**A table of density, mean nearest-neighbour distance and Fermi velocity for crystals of space group R-3m**

The table below lists the density, mean nearest-neighbour distance and Fermi velocity of 9 crystals of space group R-3m, all calculated with PBE+D3(BJ) in VASP 6.6.1.

| crystal | density (g/cm³) | mean nearest-neighbour distance (Å) | mean Fermi velocity (×10⁵ m/s) |
|---|---|---|---|
| Ca2O | 2.536 | 2.4513 | 2.3 |
| Ba2N | 4.751 | 2.7332 | 2.8 |
| InCu | 8.429 | 2.7609 | 12.1 |
| PdTe | 8.843 | 2.6123 | 7.8 |
| Ba2C | 4.606 | 2.8105 | 1.6 |
| AlSb | 5.497 | 2.7970 | 11.1 |
| SrGaAg2 | 6.550 | 2.8284 | 6.8 |
| Ca2N | 2.266 | 2.4118 | 4.4 |
| Sr2N | 3.659 | 2.5950 | 4.4 |

Crystals with a higher Fermi velocity tend to have a higher density as well, though there are exceptions. Counterexample: Ca2N, Fermi velocity 4.4 ×10⁵ m/s, density 2.266 g/cm³, against Ba2C, Fermi velocity 1.6 ×10⁵ m/s, density 4.606 g/cm³. The Fermi velocity is higher for Ca2N, the density lower. For Fermi velocity, the extremes are InCu (12.1 ×10⁵ m/s), with the highest value, and Ba2C (1.6 ×10⁵ m/s), with the lowest value.